We calculated the band gaps of 12 crystals with the cubic perovskite structure with LDA, using FLEUR. The results are given in the table. The structures used here had been relaxed with PBE. Unlike the other columns, the mean atomic mass comes from the formula, not from the calculations.

| crystal | mean atomic mass (u) | band gap (eV) |
|---|---|---|
| KZnF3 | 32.3 | 3.47 |
| KNbO3 | 36.0 | 1.44 |
| TiInO3 | 42.1 | 0.00 |
| LaAlO3 | 42.8 | 3.39 |
| SrNbO3 | 45.7 | 0.00 |
| BaTiO3 | 46.6 | 1.67 |
| CaHfO3 | 53.3 | 3.54 |
| CsCdF3 | 60.5 | 2.94 |
| BaSnO3 | 60.8 | 0.28 |
| SnPbO3 | 74.8 | 0.84 |
| PbSbO3 | 75.4 | 0.00 |
| HfPbO3 | 86.7 | 2.28 |

We find no clear link between the band gap and the mean atomic mass here.